# A comparison of effective electron mass and band gap in crystals that contain zinc

This table reports calculated effective electron mass and band gap for 13 crystals that contain zinc. All values come from PBE+D3(BJ) calculations performed in CP2K. The crystal structures used in these calculations had previously been relaxed with PBEsol. Calculations of this type leave open whether all of these crystals can be made. Several of them exist only on paper.

```
crystal,structure,electron mass (mₑ),band gap (eV)
ZnCdC2O6,R32,0.71,3.3
MgZn3CdS5,R3m,0.18,1.7
ZnSe2O5,C2/c,0.82,3.0
Zn6Te2Se3S,P1,0.08,0.5
CdZnS2,Pm,0.15,1.4
MgZn2Cd2O5,Cm,0.13,0.5
ZnCd5S6,R3,0.14,1.3
MgZnO2,Cm,0.26,1.9
Zn2GaInO5,P6_3/mmc,0.19,1.3
MgZn3F8,Immm,0.46,4.1
Zn2Cd4Se3S3,Pc,0.10,0.9
Zn2TeSe,P2,0.06,0.5
MgZn4CdO6,R3,0.16,0.9
```

For most pairs of crystals in the table, the one with the larger band gap also has the larger effective electron mass. An exception is ZnCd5S6. Its band gap (1.3 eV) is larger than that of MgZn4CdO6 (0.9 eV), yet its effective electron mass, 0.14 mₑ, is smaller than the 0.16 mₑ of MgZn4CdO6. Crystals that contain sulfur, 5 in number, show a mean effective electron mass of 0.13 mₑ, while the others show 0.35 mₑ.